The table below lists the surface energy and mean nearest-neighbour distance of 9 films with (110) faces that contain niobium. All values were calculated with PET-OMAD-S in UPET 0.3.1.

| crystal | crystal structure | film | surface energy (J/m²) | mean nearest-neighbour distance (Å) |
|---|---|---|---|---|
| NbBO4(110) | I4_1/amd | 6.7 Å | 1.429 | 1.57 |
| Ti3Nb2N5(110) | I4/mmm | 6.4 Å | 1.189 | 2.07 |
| Nb2CN(110) | P4/mmm | 4.4 Å | 1.320 | 2.13 |
| TaNbC2(110) | P4/mmm | 8.9 Å | 1.538 | 2.14 |
| TiNbSi4(110) | F222 | 8.4 Å | 2.531 | 2.49 |
| TiNbSi2Ge2(110) | F222 | 4.2 Å | 1.465 | 2.56 |
| NbAlRu2(110) | Heusler | 6.5 Å | 2.686 | 2.60 |
| Nb(110) | bcc | 9.2 Å | 2.129 | 2.77 |
| NbSb2(110) | C2/m | 10.0 Å | 1.137 | 2.82 |

For this set of crystals, knowing the surface energy says little about the mean nearest-neighbour distance. In the surface energy column, the top value is found for NbAlRu2(110) and the bottom value for NbSb2(110), 2.686 J/m² and 1.137 J/m² respectively.